**Computed Fermi velocity and density of states near the Fermi level for elemental crystals**

Here we have 11 elemental crystals. For each one, the Fermi velocity and density of states near the Fermi level were calculated with LDA (VWN)+SOC in FLEUR. The structures were relaxed beforehand. That was done with PBEsol.

```
crystal,mean Fermi velocity (×10⁵ m/s),DOS within 0.2 eV of the Fermi level (states/eV per atom)
Ta (bcc),5.9,1.4
In (I4/mmm),14.5,0.5
In (bcc),14.6,0.5
W (bcc),7.9,0.5
Tc (fcc),7.0,1.1
Au (fcc),12.8,0.3
Re (fcc),7.2,0.8
Mo (bcc),8.0,0.6
Ti (bcc),3.1,2.2
Ru (hcp),6.6,0.8
Cu (fcc),11.0,0.3
```

In (bcc) has the highest Fermi velocity here, 14.6 ×10⁵ m/s. Ti has the lowest, 3.1 ×10⁵ m/s. Now compare the Fermi velocity with the density of states near the Fermi level. Crystals whose Fermi velocity is higher mostly have a lower density of states near the Fermi level. This is a tendency, not a strict rule. Compare In (bcc) with Cu. The Fermi velocity is 14.6 ×10⁵ m/s for In (bcc) and 11.0 ×10⁵ m/s for Cu. The density of states near the Fermi level is 0.5 states/eV per atom for In (bcc) and 0.3 states/eV per atom for Cu. So here the trend breaks, since the density of states near the Fermi level of In (bcc) is higher.